Formation energy, lattice parameter a and bulk modulus of crystals of space group P31m that contain nitrogen

I calculated the formation energy, lattice parameter a and bulk modulus of 13 crystals of space group P31m that contain nitrogen with PET-OMAD-S, running UPET, and set out the values in the table below.

| crystal | formation energy (eV/atom) | a (Å) | bulk modulus (GPa) |
|---|---|---|---|
| Ga6As5N | -0.2816 | 6.661 | 75.5 |
| Al6P5N | -0.6466 | 6.451 | 94.1 |
| Al6As2PN3 | -0.5871 | 6.060 | 106.4 |
| Al6AsP2N3 | -0.6433 | 6.022 | 111.9 |
| In6PN5 | 0.0050 | 6.296 | 115.3 |
| Y2Ga3InN6 | -0.7059 | 5.952 | 137.4 |
| Sc3GaIn2N6 | -0.9833 | 6.005 | 142.9 |
| Ga6PN5 | -0.4760 | 5.702 | 155.5 |
| Al6AsN5 | -1.1590 | 5.650 | 164.4 |
| Al6PN5 | -1.2228 | 5.613 | 166.8 |
| TiTaN | -1.3317 | 5.197 | 225.0 |
| HfWCN | -0.7280 | 5.138 | 283.5 |
| TaWCN | -0.6849 | 5.050 | 343.1 |

The highest formation energy in the table belongs to In6PN5 and the lowest to TiTaN. By and large, formation energy and lattice parameter a move in the same direction in this table. A counterexample: TaWCN (formation energy -0.6849 eV/atom, lattice parameter a 5.050 Å) and Al6AsN5 (formation energy -1.1590 eV/atom, lattice parameter a 5.650 Å). The formation energy of TaWCN is higher, yet its lattice parameter a is smaller. Going down the group in the series Al6PN5 -1.2228 eV/atom, Ga6PN5 -0.4760 eV/atom, In6PN5 0.0050 eV/atom, I find that the formation energy increases at every step.